# Results for crystals that contain tellurium: minimum optical phonon frequency and minimum direct gap

Calculated values of minimum optical phonon frequency and minimum direct gap are given below for 8 crystals that contain tellurium. All were obtained with HSE06 in the unnamed plane-wave code.

| crystal | structure | min. optical phonon at Γ (cm⁻¹) | minimum direct gap (eV) |
|---|---|---|---|
| NaAlTe2 | I-42d | 40 | 3.1 |
| ZnTe | P6_422 | 51 | 1.3 |
| MgHgTe2 | I-42d | 29 | 1.6 |
| HgTe | P3_221 | 16 | 1.5 |
| AlGaCu2Te4 | I-4 | 58 | 1.7 |
| LiAl2AgTe4 | I-4 | 42 | 2.7 |
| Ga2Te5 | I4/m | 64 | 1.7 |
| Mg5ZnTe6 | P-31m | 50 | 0.5 |

No clear relation between the minimum optical phonon frequency and the minimum direct gap is found in this table. Values of the minimum optical phonon frequency range from 16 cm⁻¹ for HgTe to 64 cm⁻¹ for Ga2Te5.